Comparison of crystals of space group R3 that contain oxygen by density, volume per atom, band gap and formation energy

All values below come from WC calculations in SIESTA 5.4.2 and give the density, volume per atom, band gap and formation energy of 12 crystals of space group R3 that contain oxygen.

```
crystal    density (g/cm³)  volume per atom (Å³)  band gap (eV)  formation energy (eV/atom)
MnCoRu2O6            6.948                   9.8          0.000                      −1.170
Ti2FeRuO6            5.688                  10.2          0.000                      −2.319
Zn4CdCuO6            6.035                  12.2          0.000                      −1.316
Zn4CdCoO6            5.968                  12.3          0.000                      −1.367
GaIn3O6              6.971                  12.2          1.096                      −1.666
Zn4CdSnO6            6.214                  13.1          1.506                      −1.448
TaNbAg2O6            8.110                  12.0          1.543                      −2.113
Zn4CdGeO6            5.968                  12.6          1.980                      −1.477
TiZn2GeO6            5.793                  10.0          2.601                      −2.178
ScAl2BiO6            6.421                  10.4          2.717                      −2.749
LiNb2HO6             4.978                   9.7          2.822                      −2.326
La5ScO9              6.269                  15.6          3.758                      −3.560
```

A higher formation energy mostly comes with a smaller band gap. Exceptions exist, among them Zn4CdGeO6 and Ti2FeRuO6. The formation energy of Zn4CdGeO6 is higher (−1.477 eV/atom versus −2.319 eV/atom), while its band gap is larger (1.980 eV versus 0.000 eV).